# Table of elastic constant C33, Poisson's ratio and estimated Vickers hardness for crystals that contain arsenic

Below are the elastic constant C33, Poisson's ratio and estimated Vickers hardness for 8 crystals that contain arsenic. I obtained every value from MACE-MPA-0 calculations run in MACE 0.3.16.

| crystal | structure | C33 (GPa) | Poisson's ratio | estimated Vickers hardness (GPa) |
|---|---|---|---|---|
| Al2AsP | P-4m2 | 128 | 0.3060 | 6.2 |
| Ga3As2P | P3m1 | 137 | 0.2730 | 5.8 |
| Al2Ga6As7P | P3m1 | 150 | 0.2979 | 5.1 |
| Al2SbAs | R3m | 113 | 0.3011 | 4.2 |
| Al2InAs3 | P3m1 | 125 | 0.3198 | 4.2 |
| Al2GaIn3As6 | P-4m2 | 82 | 0.3156 | 3.9 |
| In5SbAs4 | I-4m2 | 63 | 0.3264 | 2.9 |
| In3SbAs2 | I-4m2 | 60 | 0.3244 | 2.8 |

Among these results, Ga3As2P has the lowest Poisson's ratio (0.2730) and In5SbAs4 the highest Poisson's ratio (0.3264). I see a general tendency for a higher Poisson's ratio to go with a lower elastic constant C33. I note an exception in Al2AsP compared with Al2SbAs: its Poisson's ratio is higher (0.3060 versus 0.3011), while its elastic constant C33 is higher (128 GPa versus 113 GPa). The 4 crystals that contain indium have a mean Poisson's ratio of 0.3216, while the others average 0.2945.